**Comparing mean nearest-neighbour distance, band gap and formation energy across crystals of three elements**

Below are 10 crystals of three elements. Their mean nearest-neighbour distance, band gap and formation energy come from calculations with r2SCAN+D3(BJ)-ATM in the unnamed code.

\begin{tabular}{lrrrr}
\hline
crystal & structure & mean nearest-neighbour distance (Å) & band gap (eV) & formation energy (eV/atom) \\
\hline
In3B5N8 & P3m1 & 1.799 & 0.000 & 0.122 \\
LaAuGe & P6\_3mc & 2.795 & 0.000 & -0.984 \\
ThGaSi & I-4m2 & 2.649 & 0.000 & -0.666 \\
Ga3Sb2As & P3m1 & 2.552 & 0.000 & -0.244 \\
TaPBr8 & P2/m & 2.482 & 0.407 & -0.834 \\
Nb2Br5Cl3 & Cm & 2.483 & 1.060 & -1.383 \\
WMoSe4 & Pmmn & 2.526 & 1.075 & -0.690 \\
Zn4TeSe3 & P3m1 & 2.466 & 1.078 & -0.734 \\
LaBr2Cl & Pm & 3.025 & 3.743 & -2.626 \\
LaTaO4 & P2/c & 2.001 & 4.449 & -3.543 \\
\hline
\end{tabular}

In most cases, a larger band gap goes with a lower formation energy. There may be exceptions. WMoSe4 and LaAuGe go against this trend. The band gap of WMoSe4 is larger (1.075 eV against 0.000 eV). But its formation energy is higher (−0.690 eV/atom against −0.984 eV/atom). The formation energy is highest for In3B5N8, at 0.122 eV/atom. It is lowest for LaTaO4, at −3.543 eV/atom. The 3 crystals that contain lanthanum have a mean formation energy of −2.384 eV/atom. For the rest, the mean is −0.633 eV/atom.